This log entry collects the effective electron masses of 7 crystals that contain rhodium, calculated at the PBEsol level in GPAW. The column for mean atomic mass is fixed by each formula and was not calculated.

```
crystal,structure,electron mass (mₑ),mean atomic mass (u)
ZnCdRh4O8,F-43m,0.9,51
Cs4AuRhC4,P-3m1,0.4,88
Cs4AgRhC4,P-3m1,0.5,79
CuRhO2,R-3m,0.5,50
NbRhPb,half-Heusler,0.2,134
NaRhO2,R-3m,0.8,39
NbRhGe,half-Heusler,0.2,89
```

Among the 3 crystals that contain oxygen, the mean effective electron mass comes to 0.7 mₑ, while the others have a mean of 0.3 mₑ. As a rule, though with exceptions, the mean atomic mass is lower in crystals whose effective electron mass is larger. Not every pair follows the tendency. The effective electron mass of ZnCdRh4O8 is larger than that of CuRhO2 (0.9 mₑ versus 0.5 mₑ), while its mean atomic mass of 51 u is higher than the 50 u of CuRhO2.